Calculated values of Young's modulus, elastic constant C44 and transverse speed of sound for 11 crystals that contain vanadium follow. Method: PET-MAD-S 1.6. Program: UPET.

| crystal | structure | Young's modulus (GPa) | C44 (GPa) | transverse speed of sound (km/s) |
|---|---|---|---|---|
| VB2 | P6/mmm | 540.5 | 215.6 | 6.79 |
| NbVC2 | P4/mmm | 381.9 | 111.1 | 4.76 |
| TiVCN | P4/mmm | 371.7 | 111.5 | 5.17 |
| V4SiC3 | P6_3/mmc | 364.4 | 162.3 | 5.21 |
| Zr2HfV2N5 | R-3m | 347.5 | 178.8 | 4.07 |
| HfNbVN3 | I4mm | 307.7 | 76.2 | 3.53 |
| VZn6Mo | P4/mmm | 193.8 | 100.3 | 3.07 |
| VN | wurtzite | 111.3 | 44.6 | 2.78 |
| Sr3V2O8 | R-3m | 102.5 | 36.1 | 2.95 |
| Ta3VS10 | P-4 | 53.1 | 24.4 | 2.15 |
| V4N | Pm-3m | 27.6 | 4.4 | 1.24 |

Of these crystals, VB2 has the highest elastic constant C44, at 215.6 GPa, and V4N the lowest elastic constant C44, at 4.4 GPa. Where the elastic constant C44 is higher, the transverse speed of sound is mostly higher as well. The tendency fails for Zr2HfV2N5 compared with TiVCN: elastic constant C44 178.8 GPa against 111.5 GPa, yet transverse speed of sound 4.07 km/s against 5.17 km/s, so its transverse speed of sound is lower despite its higher elastic constant C44.